# Elastic constant C44, bulk modulus and formation energy for a set of crystals of two elements

The table below lists the elastic constant C44, bulk modulus and formation energy of 11 crystals of two elements, as calculated with LDA in the unnamed code.

```
crystal    structure  C44 (GPa)  bulk modulus (GPa)  formation energy (eV/atom)
WN           WC type        138                 425                       −0.49
Cu4Pt           R-3m         59                 211                       −0.03
ThRh3     Cu3Au type        101                 209                       −0.69
TaCu         WC type         61                 189                        0.26
TaP            P-62m         90                 177                       −0.39
BN             P-6m2          6                 143                       −1.51
Sc4C3           R-3m         54                 130                       −0.34
GeSe       rock salt         34                  71                       −0.24
TlAg          P4/mmm          4                  70                        0.16
PbS        rock salt         20                  65                       −0.62
CdTe     zinc blende         22                  46                       −0.36
```

Within this set, the highest bulk modulus belongs to WN (425 GPa), while the lowest bulk modulus is found for CdTe (46 GPa). The table shows a broad tendency for the elastic constant C44 to follow the bulk modulus: where the bulk modulus is higher, the elastic constant C44 is usually higher too. Cu4Pt departs from this trend. Its bulk modulus is higher than that of TaP (211 GPa against 177 GPa), yet its elastic constant C44 is lower (59 GPa against 90 GPa).